Volume per atom and net spin moment per atom outside the frozen 4f shells of crystals that contain terbium

The workflow computed volume per atom and net spin moment per atom outside the frozen 4f shells for 18 crystals that contain terbium. It used PBE+U as the method and VASP as the program. The results are collected in the following table.

```
crystal       structure  volume per atom (Å³)  net moment per atom, without frozen 4f (μB)
Gd2Tb3Pt3      P6_3/mcm                 24.61                                        1.836
Eu2Tb3CuBi3    P6_3/mcm                 29.52                                        1.707
Gd4Tb5Mg5Au4     P4/mmm                 26.63                                        1.687
Gd4Tb8Co5Bi        Immm                 25.22                                        1.570
EuTb2Ni2           C2/m                 24.32                                        1.452
TbV7O12            C2/m                 10.92                                        0.700
K2Tb2Mn2O7        P-3m1                 21.21                                        0.615
GdTbCd8Pd2         Cmmm                 22.56                                        0.605
Gd2Tb2Fe3C6        R-3m                 14.74                                        0.598
TbFe3B4O12           C2                 10.26                                        0.250
TbNiO3             Pnma                 11.04                                        0.200
Sm3TbFe4O12       P-42m                 11.73                                        0.000
TbFeGe2O7          C2/m                 12.85                                        0.000
TbMn6AgO8            R3                 12.94                                        0.000
TbVO3              Pnma                 11.73                                        0.000
TbCoO3             Pnma                 10.55                                        0.000
LiTbMn6O8            R3                 12.34                                        0.000
BaTbMn2O5        P4/nmm                 13.62                                        0.000
```

- GdTbCd8Pd2 and Gd2Tb2Fe3C6 stand close together in net spin moment per atom outside the frozen 4f shells, at 0.605 μB and 0.598 μB. In volume per atom they are clearly apart, at 22.56 Å³ and 14.74 Å³.
- Crystals with a larger net spin moment per atom outside the frozen 4f shells mostly have a larger volume per atom as well.
- Compare TbV7O12 with BaTbMn2O5. The net spin moment per atom outside the frozen 4f shells is 0.700 μB for TbV7O12 and 0.000 μB for BaTbMn2O5, so it is larger for TbV7O12. The volume per atom is 10.92 Å³ for TbV7O12 and 13.62 Å³ for BaTbMn2O5, which is smaller for TbV7O12.
- The 11 crystals that contain oxygen have a mean net spin moment per atom outside the frozen 4f shells of 0.160 μB. The other crystals have a mean net spin moment per atom outside the frozen 4f shells of 1.351 μB.